**Calculated mean nearest-neighbour distance and density of states near the Fermi level of films that contain gold**

SIESTA calculations at the PW91 level were carried out for 6 films that contain gold, and the resulting mean nearest-neighbour distance and density of states near the Fermi level are tabulated below.

| crystal | crystal structure | film | mean nearest-neighbour distance (Å) | DOS within 0.2 eV of the Fermi level (states/eV per atom) |
|---|---|---|---|---|
| Ag3Au2(111) | – | 12 Å, Au at the surface | 2.8666 | 0.289 |
| CuAu3Sn4(100) | C2/m | 16.5 Å | 2.7327 | 0.460 |
| AgAu(110) | P4/mmm | 8.2 Å | 2.8933 | 0.314 |
| CoAuSi2(010) | Pmn2_1 | 11.0 Å | 2.3559 | 0.376 |
| Sc3Ag4Au2(001) | – | 14 Å, Au at the surface | 2.8739 | 0.726 |
| Li2NiAuO4(100) | I-4m2 | 10.8 Å | 1.9945 | 0.426 |

The values in the table give no indication of a clear link between the density of states near the Fermi level and the mean nearest-neighbour distance. The highest density of states near the Fermi level in the table is found for Sc3Ag4Au2(001) (0.726 states/eV per atom), the lowest for Ag3Au2(111) (0.289 states/eV per atom).